The table below gives the surface energy and mean nearest-neighbour distance of 10 films that contain chromium, calculated with SevenNet-l3i5 in SevenNet 0.13.0.

```
crystal         crystal structure    film  surface energy (J/m²)  mean nearest-neighbour distance (Å)
CrTe(001)               rock salt  14.3 Å                   0.40                                 2.75
CrAlMo(110)                  I4mm   8.7 Å                   1.95                                 2.53
CrAgSe2(11-20)                R3m   7.5 Å                   0.41                                 2.47
NaCrS2(11-20)                R-3m   7.1 Å                   0.61                                 2.42
Cr2Al(110)                 I4/mmm   6.2 Å                   2.63                                 2.39
CrP(11-20)              NiAs type   6.0 Å                   1.29                                 2.26
Nb2CrCN2(001)                Immm   9.2 Å                   1.86                                 2.07
NbCrC(100)                 P4/nmm   7.7 Å                   2.87                                 2.04
NbCr2WN2(100)              P4/nmm   6.0 Å                   2.52                                 1.98
Cr3B2(101)                 P4/mbm   7.6 Å                   4.37                                 1.98
```

In most cases, going to a crystal with a larger mean nearest-neighbour distance brings a lower surface energy. A counterexample is CrAlMo(110), which has a larger mean nearest-neighbour distance than NaCrS2(11-20) (2.53 Å against 2.42 Å) and still a surface energy that is higher (1.95 J/m² against 0.61 J/m²). Take NaCrS2(11-20) and Cr2Al(110). Their mean nearest-neighbour distances are close, 2.42 Å and 2.39 Å, while their surface energies are clearly apart, 0.61 J/m² and 2.63 J/m².